This data set lists the band gap and birefringence of 7 crystals of space group P4/mmm that contain chlorine. All values were calculated with r2SCAN in the unnamed plane-wave code.

```
crystal   band gap (eV)  birefringence, extraordinary less ordinary index
Li2BrCl           6.446                                            -0.006
Cs2BrCl           5.434                                             0.002
RbKCl2            5.617                                             0.000
K2ICl             4.902                                            -0.010
Li2ClF            7.312                                            -0.035
K2BrCl            5.364                                            -0.003
Cs2PtCl4          2.405                                            -0.089
```

Across the set, band gap ranges from 2.405 eV for Cs2PtCl4 to 7.312 eV for Li2ClF. Across these entries, birefringence does not follow band gap in any obvious way.